Point defects in crystals that contain phosphorus compared by maximum atomic spin moment, maximum gap near the Fermi level and defect formation energy

The table below lists the maximum atomic spin moment, maximum gap near the Fermi level and defect formation energy of 6 point defects in crystals that contain phosphorus, all calculated with PBE+D3(BJ) in VASP.

| crystal | crystal structure | defect | max. spin moment of an atom (μB) | max. gap near the Fermi level (eV) | defect formation energy (eV) |
|---|---|---|---|---|---|
| GaBPN | P-6m2 | P vacancy, cell of 35 atoms | 0.089 | 0.24 | 6.4 |
| AlBPN | R3m | N vacancy, cell of 27 atoms | 0.153 | 0.84 | 5.0 |
| ZrPCl | P3m1 | Cl vacancy, +2.4% biaxial strain in the (0001) plane, cell of 26 atoms | 0.087 | 1.22 | 3.9 |
| ZnCdP2S6 | C2 | P vacancy, cell of 29 atoms | 0.360 | 0.56 | 2.7 |
| AlB3P2N2 | Cm | B vacancy (site 1 of 3), cell of 31 atoms | 0.256 | 0.84 | 2.7 |
| PI3 | R-3 | I vacancy, cell of 31 atoms | 0.330 | 0.66 | 1.8 |

No crystal in the table exceeds the P vacancy in GaBPN in defect formation energy (6.4 eV), and none falls below the I vacancy in PI3 (1.8 eV). Crystals with a higher defect formation energy mostly have a smaller maximum atomic spin moment, although this is a tendency rather than a strict rule. Compare the P vacancy in GaBPN with the Cl vacancy in ZrPCl. Although the P vacancy in GaBPN has the higher defect formation energy of the two (6.4 eV against 3.9 eV), its maximum atomic spin moment of 0.089 μB is larger than the 0.087 μB of the Cl vacancy in ZrPCl. The defects are neutral, and their energies are for atoms exchanged with the pure elements.